The table holds calculated surface energy and work function. It covers 7 films with (100) faces. The calculations used PBEsol in VASP 6.6.1.

| crystal | crystal structure | film | surface energy (J/m²) | work function (eV) |
|---|---|---|---|---|
| NiCu3Ag2(100) | C2/m | 11.9 Å | 1.5 | 4.5 |
| BaAl4(100) | I4/mmm | 9.0 Å | 0.9 | 3.5 |
| Co2NiSi6(100) | Immm | 5.6 Å | 1.9 | 5.0 |
| CaPd2Si2(100) | I4/mmm | 8.3 Å | 1.3 | 4.2 |
| SrGa4(100) | I4/mmm | 8.8 Å | 0.8 | 3.9 |
| WSiGe(100) | I4mm | 4.9 Å | 2.4 | 4.9 |
| PtIrSi2(100) | Pmn2_1 | 3.5 Å | 1.7 | 4.7 |

Of all entries, WSiGe(100) has the highest surface energy: 2.4 J/m². At the other end is SrGa4(100), with 0.8 J/m². In most cases a larger work function goes with a higher surface energy. This is a tendency, not a law. Not every pair fits. For Co2NiSi6(100) the work function is 5.0 eV and the surface energy is 1.9 J/m². For WSiGe(100) they are 4.9 eV and 2.4 J/m². The surface energy of Co2NiSi6(100) is lower, although its work function is larger.